Table of ionisation energy and minimum direct gap for films that contain phosphorus

This page collects the ionisation energy and minimum direct gap of 8 films that contain phosphorus, as calculated with rev-vdW-DF2 in CP2K 2026.2. Structures were not relaxed in these runs but taken from a prior relaxation with PBE.

| crystal | crystal structure | film | ionisation energy (eV) | minimum direct gap (eV) |
|---|---|---|---|---|
| Al2InP3(100) | Cmc2_1 | 6.0 Å | 5.890 | 1.658 |
| AlBPN(11-20) | P3m1 | 6.3 Å | 5.560 | 1.953 |
| Ga5AsP4(010) | Cm | 3.9 Å | 5.550 | 1.996 |
| AlIn2AsP2(100) | Imm2 | 8.3 Å | 5.479 | 1.377 |
| AlInAsP(11-20) | P3m1 | 8.2 Å | 5.439 | 1.468 |
| GaP(10-10) | wurtzite | 10.1 Å | 5.328 | 1.490 |
| Ga4InAs2P3(11-20) | R3m | 6.0 Å | 5.257 | 0.648 |
| InBP2(11-20) | R3m | 7.4 Å | 5.194 | 0.781 |

The minimum direct gap ranges from 0.648 eV for Ga4InAs2P3(11-20) up to 1.996 eV for Ga5AsP4(010). Broadly speaking, crystals whose minimum direct gap is larger mostly have a higher ionisation energy too. One exception is Ga5AsP4(010) against Al2InP3(100): Ga5AsP4(010) has the larger minimum direct gap (1.996 eV against 1.658 eV), yet its ionisation energy is lower, at 5.550 eV compared with 5.890 eV. The mean minimum direct gap is 1.186 eV for the 5 crystals that contain indium and 1.813 eV for all the others.